**Cohesive energies of crystals with the zinc-blende structure**

The cohesive energies shown here for 10 crystals with the zinc-blende structure were not measured but calculated, with PBEsol as implemented in VASP. The crystal structures had been relaxed beforehand with AFQMC. Unlike the other columns, the mean atomic mass was derived from the formula of each crystal rather than calculated.

| crystal | cohesive energy (eV/atom) | mean atomic mass (u) |
|---|---|---|
| BN | 7.397 | 12.41 |
| SiC | 6.868 | 20.05 |
| BP | 5.726 | 20.89 |
| GeC | 5.846 | 42.32 |
| GaP | 3.890 | 50.35 |
| AlAs | 4.050 | 50.95 |
| SnC | 5.157 | 65.36 |
| GaSb | 3.204 | 95.74 |
| ZnTe | 2.603 | 96.49 |
| CdTe | 2.393 | 120.00 |

In most cases, a higher cohesive energy was accompanied by a lower mean atomic mass. An exception to this tendency was SnC: its cohesive energy was higher than that of GaP (5.157 eV/atom against 3.890 eV/atom), yet its mean atomic mass was higher (65.36 u against 50.35 u). A mean cohesive energy of 5.957 eV/atom was found for the 3 crystals that contain carbon, and one of 4.180 eV/atom for the rest. The cohesive energy ranged from 2.393 eV/atom for CdTe to 7.397 eV/atom for BN.